# Calculated band gaps of crystals that contain hafnium

Table contents: band gaps of 8 crystals that contain hafnium, from PW91 calculations performed with PySCF 2.15.1. Structural relaxation was performed with PBEsol before the property calculations. The mean atomic mass is not a calculated quantity. It follows directly from the chemical formula.

| crystal | structure | band gap (eV) | mean atomic mass (u) |
|---|---|---|---|
| HfNiSn | half-Heusler | 0.4 | 118.63 |
| HfPbO3 | cubic perovskite | 2.4 | 86.74 |
| HfSnPb2O6 | Pmm2 | 2.3 | 80.76 |
| HfO2 | P4_2/nmc | 4.7 | 70.16 |
| HfTi2Pb3O9 | P4/mmm | 1.6 | 69.32 |
| HfSiC2 | P6_3mc | 1.1 | 57.65 |
| Sr2ZrHfO6 | P4/mmm | 3.5 | 54.09 |
| HfTiV2C2N2 | P4/mmm | 0.0 | 47.53 |

The data give no consistent trend linking band gap to mean atomic mass. The band gap ranges from 0.0 eV for HfTiV2C2N2 to 4.7 eV for HfO2. The 5 crystals that contain oxygen have a mean band gap of 2.9 eV, against 0.5 eV for the remainder. PW91 generally underestimates band gaps relative to experiment.